Crystals that contain sulfur: longitudinal speed of sound, Poisson's ratio and minimum direct gap

Calculations with PBE, carried out in GPAW 26.7.0, provide the longitudinal speed of sound, Poisson's ratio and minimum direct gap of the 7 crystals that contain sulfur listed in the table below.

| crystal | structure | longitudinal speed of sound (km/s) | Poisson's ratio | minimum direct gap (eV) |
|---|---|---|---|---|
| Li3SbS4 | P-43m | 3.05 | 0.2477 | 2.67 |
| Na3SI | Pm-3m | 3.73 | 0.2500 | 2.50 |
| LiYS2 | R-3m | 5.17 | 0.2578 | 2.97 |
| ZnS2 | Pa-3 | 5.41 | 0.2917 | 1.76 |
| Zn4S3O | P-43m | 5.40 | 0.3143 | 1.05 |
| Zn2CdSe2S | Cm | 4.21 | 0.3145 | 0.97 |
| Cd2SeS | P-4m2 | 3.77 | 0.3516 | 0.71 |

The largest minimum direct gap in the table belongs to LiYS2, at 2.97 eV, while the smallest is that of Cd2SeS, at 0.71 eV. A tendency can be observed for the minimum direct gap to be smaller in crystals whose Poisson's ratio is higher, though not without exceptions.

LiYS2 departs from this tendency: its Poisson's ratio is higher than that of Li3SbS4 (0.2578 against 0.2477), yet its minimum direct gap is larger (2.97 eV against 2.67 eV). Separating the 3 crystals that contain zinc from the remainder gives mean values of the minimum direct gap of 1.26 eV and 2.21 eV, respectively.